### Mean nearest-neighbour distance and refractive index across crystals that contain carbon

Here are 6 crystals that contain carbon. Their mean nearest-neighbour distance and refractive index were calculated with PBE in VASP.

| crystal | mean nearest-neighbour distance (Å) | long-wavelength refractive index |
|---|---|---|
| Si5GeC6 (P3m1) | 1.899 | 2.69 |
| Na2CO3 (C2/m) | 1.692 | 1.52 |
| Rb4PdPtC4 (C2/m) | 2.188 | 2.39 |
| LiC (Immm) | 1.727 | 1.82 |
| SiC2N4 (Pn-3m) | 1.277 | 1.61 |
| SiGe3C4 (P-43m) | 1.941 | 2.80 |

Rb4PdPtC4 tops the table in mean nearest-neighbour distance with 2.188 Å, while SiC2N4 sits at the bottom with 1.277 Å. Where the mean nearest-neighbour distance is larger, the refractive index is mostly higher as well. An exception: Na2CO3 has a larger mean nearest-neighbour distance than SiC2N4 (1.692 Å, 1.277 Å), and still its refractive index is lower (1.52, 1.61).